The values of minimum direct gaps shown here for 16 crystals of space group Amm2 were obtained from calculations with PBE0@PBE, run in GPAW. Before these calculations, all structures were relaxed with PBE. The mean atomic mass is not a result of the calculations, but follows directly from the chemical formula.

```
crystal,minimum direct gap (eV),mean atomic mass (u)
NaLaHf2O6,6.69,61.49
SrZrO3,6.36,45.37
BaSrZr2O6,6.13,50.34
CsLiTa2O6,5.66,59.77
NaLiTa2O6,5.36,48.78
SrHf2SnO6,5.26,65.93
BaHf2SnO6,5.25,70.90
CaHf2SnO6,5.15,61.18
LaTaPb2O6,5.00,83.03
Zr3GeO8,4.86,39.52
SnPbO3,4.15,74.78
TaPb2BiO6,3.66,90.03
MgCd3S4,3.09,61.22
NaLaHf2Se6,2.38,99.27
Zr3HfSe8,2.05,90.33
MgHg3S4,1.72,94.29
```

In minimum direct gap, the table spans from MgHg3S4, at 1.72 eV, up to NaLaHf2O6, at 6.69 eV. In most pairs of crystals, the one with the larger minimum direct gap has the lower mean atomic mass. The tendency does not hold for NaLaHf2O6 and Zr3GeO8. Although the minimum direct gap of NaLaHf2O6 is larger (6.69 eV compared with 4.86 eV), its mean atomic mass of 61.49 u is higher than the 39.52 u of Zr3GeO8. Here, too, the tendency does not hold. For LaTaPb2O6, the minimum direct gap is larger than for MgCd3S4 (5.00 eV and 3.09 eV), whereas the mean atomic mass is higher (83.03 u and 61.22 u). The series CaHf2SnO6 5.15 eV, SrHf2SnO6 5.26 eV, BaHf2SnO6 5.25 eV differs in a single element, taken from successive rows of one group, and its minimum direct gap goes up at some steps and down at others.